Using VASP 6.6.1 with PBEsol, we obtained the static permittivity and elastic constant C12 of 17 crystals that contain sulfur, listed in the table below.

| crystal | static relative permittivity | C12 (GPa) |
|---|---|---|
| Hf2SN2 (P-3m1) | 23 | 161.8 |
| Ba2MgSO6 (Fm-3m) | 21 | 109.5 |
| ScGaAg2S4 (I-42m) | 10 | 74.2 |
| ScAl2InS6 (R3) | 19 | 69.8 |
| Mg2ZnHgS4 (I-42m) | 10 | 57.0 |
| SrS2 (I4/mcm) | 10 | 54.9 |
| Mg2Zn3SeS4 (R3m) | 8 | 52.8 |
| Mg2ZnCdS4 (P3m1) | 8 | 51.4 |
| Mg3CdSeS3 (P3m1) | 7 | 48.4 |
| BeCdSeS (R3m) | 9 | 42.8 |
| GaAuS2 (R-3m) | 14 | 39.8 |
| LiYS2 (I-42d) | 7 | 32.3 |
| BaCa2S3 (P-3m1) | 13 | 30.2 |
| Cs4SnS4 (P-43m) | 9 | 9.0 |
| LiS3I (P6_3) | 60 | 8.7 |
| SO3 (R-3c) | 382 | 5.7 |
| MgSO4 (I-4) | 3 | −6.0 |

We find no clear link between the elastic constant C12 and the static permittivity for this set of crystals. SO3 reaches the highest static permittivity in the table (382), while MgSO4 has the lowest (3).